My calculations with PBEsol in Quantum ESPRESSO gave the electron affinity, surface energy and ionisation energy of the 10 films with (100) faces that contain oxygen shown in the table.

```
crystal,crystal structure,film,electron affinity (eV),surface energy (J/m²),ionisation energy (eV)
GeSnO4(100),Pmn2_1,4.6 Å,6.60,1.9,6.8
GeO2(100),rutile,4.4 Å,5.94,1.0,8.6
LiCuO2(100),C2/m,10.0 Å,5.66,0.3,6.1
HfTiO4(100),P2_1,9.7 Å,4.94,1.4,7.3
HfNbNO3(100),P2_1,9.9 Å,4.50,1.4,7.0
YCrO3(100),Pnma,5.5 Å,3.41,1.6,3.8
Li2GeO3(100),Cmc2_1,14.4 Å,2.51,0.6,6.2
Li2VAlO4(100),Pmmn,10.1 Å,2.44,0.7,2.5
BaSrHf2O6(100),I-42m,5.8 Å,1.49,1.1,5.0
Ba2CaB2O6(100),C2/m,4.2 Å,1.41,0.9,3.7
```

The electron affinity ranges from 1.41 eV for Ba2CaB2O6(100) to 6.60 eV for GeSnO4(100). As far as I can see, the ionisation energy tends to be higher where the electron affinity is larger, with some exceptions. For GeSnO4(100) and HfTiO4(100), the relation is reversed. The electron affinity of GeSnO4(100) is larger (6.60 eV against 4.94 eV), but its ionisation energy is lower (6.8 eV against 7.3 eV).